Listed below are defect formation energy, gap between filled and empty levels and outward shift of the neighbours of 9 point defects in crystals that contain oxygen. All values were calculated with LDA using the unnamed plane-wave code.

\begin{tabular}{lrrrrr}
\hline
crystal & crystal structure & defect & defect formation energy (eV) & gap between filled and empty levels (eV) & mean outward shift of neighbours (Å) \\
\hline
SiO2 & P4\_2/mnm & O vacancy, cell of 23 atoms & 2.4 & 3.753 & -0.05 \\
ZnBe5O6 & Cm & O vacancy (site 1 of 6), cell of 35 atoms & 8.1 & 2.950 & 0.00 \\
ZrTi3O8 & Cmmm & Zr-on-Ti antisite (site 1 of 2), cell of 48 atoms & -0.9 & 2.042 & 0.10 \\
SiGe2SnO8 & C2/m & Sn-on-Ge antisite, cell of 36 atoms & 0.6 & 2.342 & 0.12 \\
La3LuO6 & Cm & La vacancy (site 3 of 3), cell of 29 atoms & 12.8 & 0.000 & 0.15 \\
YAl3O6 & R3 & Al vacancy (site 1 of 3), cell of 39 atoms & 12.3 & 0.027 & 0.16 \\
AlInO3 & R3c & Al vacancy, cell of 39 atoms & 13.1 & 0.000 & 0.16 \\
BaTiO3 & Amm2 & Ti vacancy, +2.4\% biaxial strain in the (001) plane, cell of 29 atoms & 15.0 & 0.000 & 0.20 \\
YInCdO4 & R3m & In vacancy, cell of 27 atoms & 8.5 & 0.000 & 0.34 \\
\hline
\end{tabular}

Crystals with a larger outward shift of the neighbours mostly have a smaller gap between filled and empty levels. The tendency fails for the Al vacancy in YAl3O6 and the La vacancy in La3LuO6: outward shift of the neighbours 0.16 Å against 0.15 Å, gap between filled and empty levels 0.027 eV against 0.000 eV. The crystal with the larger outward shift of the neighbours, the Al vacancy in YAl3O6, has the larger gap between filled and empty levels. The defects are neutral, and their energies are for atoms exchanged with the pure elements.